**Electronic permittivity, lattice parameter a and elastic constant C33 of crystals of space group R3 that contain oxygen**

The table below holds calculated values of electronic permittivity, lattice parameter a and elastic constant C33 for 8 crystals of space group R3 that contain oxygen. All of them come from PBE runs in VASP 6.6.1.

| crystal | electronic relative permittivity | a (Å) | C33 (GPa) |
|---|---|---|---|
| KNaTaNbO6 | 5.3 | 5.6694 | 226 |
| LiTa2AgO6 | 5.7 | 5.4205 | 221 |
| NaLiTa2O6 | 5.0 | 5.3979 | 221 |
| ZnCdGeSnO6 | 4.8 | 5.3231 | 27 |
| MgTi2GeO6 | 6.9 | 5.1983 | 191 |
| Li2SnTeO6 | 4.4 | 5.1983 | 241 |
| Mg2TiGeO6 | 4.3 | 5.0626 | 268 |
| Li2NbPO6 | 4.1 | 4.9547 | 116 |

In most pairs of crystals, the one with the larger lattice parameter a also has the higher electronic permittivity. Compare NaLiTa2O6 with MgTi2GeO6: NaLiTa2O6 has the larger lattice parameter a (5.3979 Å versus 5.1983 Å) but the lower electronic permittivity (5.0 versus 6.9). The electronic permittivity peaks at 6.9 for MgTi2GeO6 and bottoms out at 4.1 for Li2NbPO6.